The band gap and maximum atomic spin moment of 6 crystals that contain oxygen were calculated with MS2 in GPAW, and the results are collected in the following table. All values refer to crystal structures that had been relaxed with PBE in an earlier step.

| crystal | structure | band gap (eV) | max. spin moment of an atom (μB) |
|---|---|---|---|
| SrRuO3 | cubic perovskite | 0.00 | 1.37 |
| ZrMnO3 | R3c | 2.04 | 4.38 |
| Mn2ZnO4 | Imma | 0.24 | 4.19 |
| SrCaZrFeO6 | F-43m | 0.00 | 1.66 |
| ZrMn2SnO6 | R3 | 1.14 | 4.40 |
| CoO | rock salt | 0.00 | 2.40 |

ZrMnO3 and ZrMn2SnO6 have nearly the same maximum atomic spin moment (4.38 μB and 4.40 μB) but clearly different band gaps (2.04 eV and 1.14 eV). Maximum atomic spin moment and band gap are positively correlated in this set: crystals whose maximum atomic spin moment is larger mostly have a larger band gap. ZrMn2SnO6 and ZrMnO3 run counter to this tendency. With 4.40 μB, ZrMn2SnO6 has a larger maximum atomic spin moment than ZrMnO3 with 4.38 μB, but a smaller band gap: 1.14 eV compared with 2.04 eV. For the crystals that contain manganese, 3 in number, the band gap averages 1.14 eV. The others average 0.00 eV.